**Maximum shift of a host atom and outward shift of the neighbours of point defects in crystals that contain hafnium**

Below are maximum shift of a host atom and outward shift of the neighbours for 8 point defects in crystals that contain hafnium. The values come from rev-vdW-DF2 calculations run in VASP.

| crystal | crystal structure | defect | max. shift of a host atom (Å) | mean outward shift of neighbours (Å) |
|---|---|---|---|---|
| Hf2SeS3 | P3m1 | S vacancy (site 3 of 3), cell of 23 atoms | 0.070 | 0.070 |
| ZrHf2Se4S2 | P3m1 | S vacancy (next to 3 Zr), cell of 35 atoms | 0.082 | 0.081 |
| Hf2Se3S | P3m1 | Se vacancy (site 2 of 3), cell of 23 atoms | 0.054 | 0.054 |
| HfPtSe4 | P-3m1 | Hf vacancy, cell of 23 atoms | 0.049 | -0.013 |
| Zr2HfS6 | P-3m1 | Zr-on-Hf antisite, cell of 36 atoms | 0.019 | 0.019 |
| ZrHf3Se5S3 | Cm | Hf vacancy (site 2 of 3), cell of 23 atoms | 1.248 | 0.200 |
| HfTiSe2S2 | Pm | S vacancy (next to 1 Hf and 2 Ti), cell of 23 atoms | 0.385 | 0.368 |
| HfTe2 | CdI2 type | Hf vacancy, cell of 26 atoms | 0.043 | -0.012 |

0.368 Å for the S vacancy in HfTiSe2S2 is the largest outward shift of the neighbours listed. The smallest is -0.013 Å, for the Hf vacancy in HfPtSe4. Crystals with a larger maximum shift of a host atom mostly have a larger outward shift of the neighbours as well. Against the trend, the Hf vacancy in HfPtSe4 has a larger maximum shift of a host atom than the Zr-on-Hf antisite in Zr2HfS6, 0.049 Å against 0.019 Å, and an outward shift of the neighbours that is smaller, -0.013 Å against 0.019 Å.